Work function and surface energy of 12 films with (110) faces that contain silver, from PBE calculations in GPAW 26.7.0.

```
crystal,crystal structure,film,work function (eV),surface energy (J/m²)
AgSe(110),zinc blende,8.4 Å,5.670,0.2
AgPb(110),CsCl type,7.8 Å,4.117,0.4
LiAg2Ge(110),Heusler,4.5 Å,3.864,0.6
CdAg2(110),Immm,9.8 Å,4.396,0.7
LiMg2Ag(110),Heusler,7.1 Å,3.755,0.8
MgAlAg2(110),Heusler,9.2 Å,4.316,0.8
MgTiTlAg(110),F-43m,12.0 Å,4.117,0.8
AgAu(110),P4/mmm,12.3 Å,4.594,0.9
MgAg2(110),C2/m,11.9 Å,3.775,0.9
ScAg(110),CsCl type,4.9 Å,3.579,1.1
Al2NiCu2Ag(110),P4mm,6.4 Å,4.573,1.1
TaCo2Ag(110),Heusler,4.3 Å,4.638,1.9
```

Here, knowing work function says little about surface energy. Of all entries, TaCo2Ag(110) has the highest surface energy and AgSe(110) the lowest surface energy, with 1.9 J/m² and 0.2 J/m². The work function of AgAu(110) (4.594 eV) is close to that of TaCo2Ag(110) (4.638 eV), while their surface energy differs clearly, 0.9 J/m² against 1.9 J/m².